For 10 crystals of space group Pm, r2SCAN calculations in VASP yield the volume per atom and density of states near the Fermi level shown in the table. The mean atomic mass does not come from the calculations. It follows directly from the formula.

```
crystal       volume per atom (Å³)  DOS within 0.2 eV of the Fermi level (states/eV per atom)  mean atomic mass (u)
Bi2Sb2Te3Se3                31.665                                                       0.14                   128
InAg3Au2Sn2                 20.735                                                       0.32                   134
Pt4SiPb3                    20.735                                                       0.37                   179
HfPt3Si4                    16.045                                                       0.44                   110
ZrNbNi2                     15.464                                                       1.00                    75
Pd3Pt2IrGe3                 15.370                                                       0.29                   124
NiPd3Si3Ge                  14.433                                                       0.27                    67
Al2NiCu4Ag                  12.646                                                       0.34                    59
TaNb3C2N2                   11.168                                                       0.51                    64
NbV2CN2                     10.306                                                       0.22                    39
```

At 31.665 Å³, the volume per atom of Bi2Sb2Te3Se3 is the largest in the set. NbV2CN2 has the smallest, 10.306 Å³. A higher mean atomic mass usually goes with a larger volume per atom in this set. One exception is Pt4SiPb3 compared with Bi2Sb2Te3Se3. Its mean atomic mass is higher (179 u against 128 u), while its volume per atom is smaller (20.735 Å³ against 31.665 Å³). Splitting the table, the 3 crystals that contain niobium give a mean volume per atom of 12.313 Å³, the remaining ones 18.804 Å³.

Some of these crystals exist only on paper, and calculations of this kind do not show whether all of them can be made.